## Crystals of space group Pmn2_1 that contain carbon: lattice parameter c, bulk modulus and Young's modulus

Below are 9 crystals of space group Pmn2_1 that contain carbon. For each one the table gives the lattice parameter c, bulk modulus and Young's modulus, as calculated with PET-OMat-S in UPET 0.3.1.

```json
[
  {"crystal": "HgGeB2C", "c (Å)": 4.5346, "bulk modulus (GPa)": 83.84, "Young's modulus (GPa)": 95.74},
  {"crystal": "CdGeB2C", "c (Å)": 4.6540, "bulk modulus (GPa)": 89.48, "Young's modulus (GPa)": 112.26},
  {"crystal": "ZnGeB2C", "c (Å)": 4.6661, "bulk modulus (GPa)": 96.42, "Young's modulus (GPa)": 133.30},
  {"crystal": "Ti2SiC", "c (Å)": 4.8261, "bulk modulus (GPa)": 159.51, "Young's modulus (GPa)": 227.64},
  {"crystal": "TaVCN", "c (Å)": 5.0141, "bulk modulus (GPa)": 300.89, "Young's modulus (GPa)": 477.92},
  {"crystal": "Co2CS", "c (Å)": 5.1350, "bulk modulus (GPa)": 162.55, "Young's modulus (GPa)": 134.36},
  {"crystal": "Co2TeC", "c (Å)": 5.3420, "bulk modulus (GPa)": 138.05, "Young's modulus (GPa)": 120.11},
  {"crystal": "ZrHfC", "c (Å)": 5.4631, "bulk modulus (GPa)": 164.12, "Young's modulus (GPa)": 235.48},
  {"crystal": "SiCN2", "c (Å)": 6.1945, "bulk modulus (GPa)": 238.15, "Young's modulus (GPa)": 395.74}
]
```

At the top end of the lattice parameter c range sits SiCN2 with 6.1945 Å, and at the bottom end sits HgGeB2C with 4.5346 Å. A higher bulk modulus mostly comes with a larger lattice parameter c in this table, though not in every case. Counterexample: TaVCN, bulk modulus 300.89 GPa, lattice parameter c 5.0141 Å, against Co2TeC, bulk modulus 138.05 GPa, lattice parameter c 5.3420 Å. The bulk modulus is higher for TaVCN, the lattice parameter c smaller.